The table lists the minimum optical phonon frequency and formation energy of 16 crystals of two elements. All values were calculated with PET-OMAD-S in UPET.

| crystal | structure | min. optical phonon at Γ (cm⁻¹) | formation energy (eV/atom) |
|---|---|---|---|
| As2Se5 | Fdd2 | 21.6 | 0.02 |
| Sn5Sb | Cm | 33.9 | -0.02 |
| Li2Au5 | C2/m | 41.9 | -0.26 |
| Mg3Ag13 | P4mm | 45.4 | -0.13 |
| Ge7C | C2/m | 46.2 | 0.24 |
| Ge3Sn | P-4m2 | 53.9 | 0.04 |
| AgAu4 | C2/m | 61.2 | -0.02 |
| ZrTa | Cmmm | 62.1 | 0.13 |
| PtRu5 | P-6m2 | 73.1 | 0.02 |
| Al4Pt | I4/mmm | 74.9 | -0.36 |
| Ge2C | P-3m1 | 81.0 | 1.23 |
| AuPt7 | Fm-3m | 87.0 | 0.02 |
| CuPt | WC type | 93.7 | -0.14 |
| B6Bi | R-3m | 115.9 | 0.16 |
| NbRh | P4/mmm | 152.2 | -0.42 |
| CuMo | P4/mmm | 153.8 | 0.22 |

Sort the crystals by minimum optical phonon frequency. The formation energy then rises and falls without a clear trend. The minimum optical phonon frequency ranges from 21.6 cm⁻¹ for As2Se5 to 153.8 cm⁻¹ for CuMo.